For 6 crystals that contain hafnium, the table lists the volume per atom and Fermi velocity as computed with PBEsol. I ran all calculations in GPAW.

```
crystal   structure  volume per atom (Å³)  mean Fermi velocity (×10⁵ m/s)
HfRh3    Cu3Au type                 14.87                           4.236
HfWC2          R-3m                 11.11                           6.169
HfN        wurtzite                 14.54                           4.302
HfTiGe2        R-3m                 18.13                           3.978
Hf2BC          R-3m                 13.02                           5.950
HfGe          P-3m1                 19.82                           4.474
```

Crystals with a higher Fermi velocity tend to have a smaller volume per atom. An exception is found for HfGe and HfRh3: the Fermi velocity of HfGe is higher (4.474 ×10⁵ m/s against 4.236 ×10⁵ m/s), yet its volume per atom is larger (19.82 Å³ against 14.87 Å³).